Calculations with PBEsol in the unnamed code gave the distance to the site's neighbours and change in volume per atom of 9 lead-doped crystals, which are collected in this table.

| crystal | crystal structure | defect | mean distance to neighbours (Å) | change in volume (%) |
|---|---|---|---|---|
| Cu8AgN3 | Cmmm | Pb-doped, cell of 24 atoms | 2.58 | 4.814 |
| Al5GaAs2P4 | P3m1 | Pb-doped, cell of 48 atoms | 2.64 | 1.198 |
| InPd3 | I4/mmm | Pb-doped, cell of 32 atoms | 2.84 | 0.580 |
| Sr2HfRuO6 | I4/m | Pb-doped, cell of 30 atoms | 2.84 | 0.295 |
| InSb | Cmcm | Pb-doped, cell of 24 atoms | 3.26 | 0.950 |
| Ga4InCu3O8 | Pmm2 | Pb-doped, cell of 32 atoms | 2.22 | 5.594 |
| GaInCu2O4 | Pmma | Pb-doped, cell of 32 atoms | 2.30 | 5.223 |
| GaCuTe2 | I-42d | Pb-doped, +2% biaxial strain in the (001) plane, cell of 32 atoms | 3.03 | 3.677 |
| Sc3InN | Pm-3m | Pb-doped, cell of 35 atoms | 3.14 | 0.126 |

Crystals with a larger distance to the site's neighbours mostly had a smaller change in volume per atom. The tendency did not hold for Pb-doped InSb and Pb-doped Sr2HfRuO6. Pb-doped InSb had a distance to the site's neighbours of 3.26 Å and a change in volume per atom of 0.950 %, while Pb-doped Sr2HfRuO6 had 2.84 Å and 0.295 %, so the larger distance to the site's neighbours came with the larger change in volume per atom.

The distance to the site's neighbours ranged from 2.22 Å for Pb-doped Ga4InCu3O8 to 3.26 Å for Pb-doped InSb. Of the crystals in the table, 3 contain oxygen. Their distance to the site's neighbours averaged 2.45 Å, whereas the others averaged 2.92 Å.